All values in this table were calculated with PBEsol, using GPAW. It covers the defect formation energy and maximum gap near the Fermi level of 13 point defects in crystals that contain tellurium.

| crystal | crystal structure | defect | defect formation energy (eV) | max. gap near the Fermi level (eV) |
|---|---|---|---|---|
| Cd3Hg3Te4Se2 | Cm | Te vacancy (next to 3 Cd and 1 Hg), cell of 23 atoms | 1.88 | 0.2 |
| MgCdTe2 | P3m1 | Cd vacancy, cell of 35 atoms | 2.87 | 1.3 |
| YCu3Te3 | R-3 | Cu vacancy, cell of 27 atoms | -0.12 | 0.5 |
| Ga6Te3SeS2 | – | Te-on-S antisite, sheet, cell of 36 atoms | 0.45 | 1.1 |
| GeTe | R3m | Te vacancy, +1.6% biaxial strain in the (0001) plane, cell of 31 atoms | 1.77 | 0.4 |
| BiSb3Te3Se3 | – | Se-on-Sb antisite (next to 1 Se and 5 Te), sheet, cell of 20 atoms | 1.16 | 0.3 |
| GeBi2Te4 | – | Bi-on-Ge antisite, sheet, cell of 28 atoms | 0.00 | 0.4 |
| MgZnHgTe3 | P3m1 | Mg-on-Zn antisite, cell of 24 atoms | -0.91 | 0.5 |
| BiSb3Te6 | – | Sb-on-Te antisite (site 4 of 6), sheet, cell of 20 atoms | 1.02 | 0.5 |
| Rb2Te | antifluorite | Rb vacancy, cell of 23 atoms | 1.20 | 2.0 |
| Al2TeSe | – | Se-on-Te antisite, sheet, cell of 36 atoms | -0.87 | 1.6 |
| MgZn2Cd2Te5 | R3m | Te vacancy (next to 1 Mg and 3 Zn), cell of 29 atoms | 3.27 | 1.0 |
| GaInTe2 | – | In vacancy, sheet, cell of 35 atoms | 2.52 | 0.3 |

The defect formation energy was highest for the Te vacancy in MgZn2Cd2Te5 (3.27 eV) and lowest for the Mg-on-Zn antisite in MgZnHgTe3 (-0.91 eV). Sorting the entries by maximum gap near the Fermi level did not bring any order into the defect formation energy. Of the entries, 3 contain cadmium. Their mean defect formation energy was 2.67 eV, against 0.62 eV for the others.